A survey of maximum shift of a host atom and density of states near the Fermi level in point defects in crystals that contain palladium

Calculations with PBEsol in VASP 6.6.1 supplied the maximum shift of a host atom and density of states near the Fermi level for the 9 point defects in crystals that contain palladium listed here.

| crystal | crystal structure | defect | max. shift of a host atom (Å) | DOS within 0.4 eV of the Fermi level (states/eV per atom) |
|---|---|---|---|---|
| PdBi | NiAs type | Bi vacancy, cell of 31 atoms | 0.072 | 0.517 |
| K2PdH4 | I4/mmm | K vacancy, cell of 34 atoms | 0.119 | 0.171 |
| PdPtTe2 | P-3m1 | Te-on-Pt antisite, cell of 36 atoms | 0.219 | 0.501 |
| PdSb2 | Pa-3 | Sb interstitial, cell of 25 atoms | 1.237 | 0.397 |
| InPd2Sb | P4/mmm | Sb vacancy, cell of 31 atoms | 0.182 | 0.399 |
| PdPt3Si2 | Amm2 | Pd vacancy (site 1 of 2), cell of 35 atoms | 0.099 | 0.195 |
| ZnAl4Pd | R-3m | Pd vacancy, cell of 23 atoms | 0.189 | 0.333 |
| Cu3Pd | P4/mmm | Pd-on-Cu antisite (site 2 of 2), −2% biaxial strain in the (001) plane, cell of 32 atoms | 0.063 | 0.374 |
| NiPdSi4 | R-3m | Ni-on-Si antisite (next to 1 Ni, 3 Pd and 6 Si), cell of 24 atoms | 0.346 | 0.339 |

In this table, the maximum shift of a host atom and the density of states near the Fermi level show no clear relation to each other. The largest maximum shift of a host atom in the table belongs to the Sb interstitial in PdSb2 (1.237 Å), the smallest to the Pd-on-Cu antisite in Cu3Pd (0.063 Å).